Table of ionisation energy and mean nearest-neighbour distance for single layers

For each of the 16 single layers below, the ionisation energy and mean nearest-neighbour distance were calculated with PBE, using CP2K 2026.2.

| crystal | ionisation energy (eV) | mean nearest-neighbour distance (Å) |
|---|---|---|
| LuBiI6 | 6.6 | 3.0214 |
| SnBiSbTe4 | 5.1 | 3.1207 |
| Y2Te2Se | 5.6 | 2.9893 |
| MoO3 | 8.5 | 1.7738 |
| ScFeCl6 | 7.5 | 2.4183 |
| BaSrI2F2 | 6.7 | 2.8921 |
| Mn2CrO6 | 7.4 | 1.9224 |
| Zr3Cl2F4 | 4.5 | 2.3478 |
| CdSnI4 | 5.9 | 3.0851 |
| MgCl2 | 8.8 | 2.5521 |
| InS | 6.5 | 2.5593 |
| InB2N3 | 5.2 | 1.5721 |
| AgPb4ClO4 | 5.3 | 2.3279 |
| TaRhSe4 | 5.1 | 2.5229 |
| TaSeSI2 | 5.0 | 2.5745 |
| BaIF | 6.8 | 3.0176 |

Within this set, the ionisation energy and the mean nearest-neighbour distance vary largely independently of each other. Of the crystals listed, SnBiSbTe4 has the largest mean nearest-neighbour distance (3.1207 Å) and InB2N3 the smallest (1.5721 Å).